**Exercise: comparing electron affinity and band gap across films that contain silicon**

The table below lists the electron affinity and band gap of 13 films that contain silicon, all calculated with r2SCAN in GPAW.

| crystal | crystal structure | film | electron affinity (eV) | band gap (eV) |
|---|---|---|---|---|
| HfSiO4(010) | Cmmm | 13.1 Å | 5.24 | 2.2 |
| MgSiAs2(110) | I-42d | 6.3 Å | 4.64 | 0.6 |
| TiSiO4(100) | C2/m | 13.3 Å | 4.21 | 1.8 |
| Si3Ge4C(11-20) | P3m1 | 3.7 Å | 4.16 | 0.9 |
| SiGeO4(001) | P2_1/c | 9.4 Å | 4.10 | 3.4 |
| SiGe3(010) | Imm2 | 13.1 Å, H-capped | 3.70 | 0.7 |
| ZrSiO4(110) | I4_1/amd | 9.4 Å | 3.41 | 4.7 |
| Si5Sn(11-20) | P3m1 | 7.9 Å, H-capped | 3.41 | 1.4 |
| Si3Sn(001) | Cmcm | 4.0 Å, H-capped | 2.89 | 2.3 |
| CuSi2N3(110) | Cmc2_1 | 4.7 Å | 2.41 | 3.1 |
| Y2Si2O7(010) | P2_1/c | 10.8 Å | 1.90 | 4.8 |
| SiC(10-10) | wurtzite | 8.0 Å, H-capped | 1.76 | 3.4 |
| K2SiF6(110) | Fm-3m | 5.7 Å | 0.80 | 7.9 |

On the whole, the band gap decreases as the electron affinity increases. Not every pair follows this. Although HfSiO4(010) has a larger electron affinity than SiGe3(010) (5.24 eV against 3.70 eV), its band gap is larger (2.2 eV against 0.7 eV). In this set, no crystal has an electron affinity above that of HfSiO4(010) (5.24 eV), and none has one below that of K2SiF6(110) (0.80 eV).